## Work function and maximum atomic spin moment for a set of films that contain iron

The work function and maximum atomic spin moment of 14 films that contain iron are collected here. Each value is the result of a calculation with PBEsol in SIESTA. The crystal structures were relaxed beforehand with PBE.

| crystal | crystal structure | film | work function (eV) | max. spin moment of an atom (μB) |
|---|---|---|---|---|
| Fe2N(001) | Pbcn | 7.1 Å | 3.5 | 2.4 |
| AlFe6AsN2(100) | I-42m | 7.8 Å | 4.0 | 2.2 |
| Fe2CoNiB2(110) | Fmm2 | 3.6 Å | 4.2 | 2.7 |
| FeNi(110) | P4/mmm | 8.9 Å | 4.4 | 3.0 |
| VFeCoSi(110) | F-43m | 4.0 Å | 4.5 | 0.4 |
| FeNi3(100) | I4/mmm | 7.1 Å | 4.5 | 3.1 |
| Fe4Ni(010) | Fmmm | 4.0 Å | 4.5 | 2.8 |
| Mn3Fe3Pt2(111) | – | 9 Å, Mn at the surface | 4.6 | 3.7 |
| FeB(001) | Pnma | 4.0 Å | 4.7 | 2.4 |
| Fe2Co2NiPt(110) | P4/mmm | 8.2 Å | 4.8 | 3.0 |
| FeNi6Pt(111) | – | 8 Å, Fe at the surface | 4.8 | 3.1 |
| Fe2CoCu(110) | Pmmm | 8.3 Å | 4.8 | 2.8 |
| FeCoMo(001) | – | 12 Å, Mo at the surface | 5.2 | 2.5 |
| Fe3Pt2Os3(111) | – | 9 Å, Os at the surface | 5.6 | 2.6 |

Sorted by maximum atomic spin moment, the crystals show no orderly pattern in their work functions.